The table covers 8 crystals that contain niobium. Its columns give the density of states near the Fermi level and formation energy, computed with PBEsol in SIESTA 5.4.2. Bear in mind that the mean atomic mass is not a computed value. The formula fixes it.

| crystal | structure | DOS within 0.2 eV of the Fermi level (states/eV per atom) | mean atomic mass (u) | formation energy (eV/atom) |
|---|---|---|---|---|
| NbReW2 | P4mm | 0.49 | 161.70 | −0.0832 |
| Nb2Se5 | I4/mmm | 0.52 | 82.95 | −0.2003 |
| HfNbN2 | P3m1 | 0.66 | 74.85 | −1.3473 |
| ZrNb2MoN4 | P2/m | 0.28 | 53.63 | −1.3502 |
| Nb4CN3 | P-3m1 | 0.36 | 53.21 | −1.2136 |
| Nb2Cr2CN | P4mm | 0.42 | 52.64 | −0.7210 |
| ZrTiNbN3 | P3m1 | 0.39 | 45.67 | −1.9030 |
| Ti3NbN4 | Pm-3m | 0.42 | 36.57 | −1.9693 |

On the whole, a crystal with a higher mean atomic mass also has a higher formation energy. This is a tendency, not a law. HfNbN2 is an exception. Its mean atomic mass is higher than that of Nb2Cr2CN (74.85 u against 52.64 u). Yet its formation energy is lower: −1.3473 eV/atom against −0.7210 eV/atom. The formation energy ranges from −1.9693 eV/atom for Ti3NbN4 to −0.0832 eV/atom for NbReW2.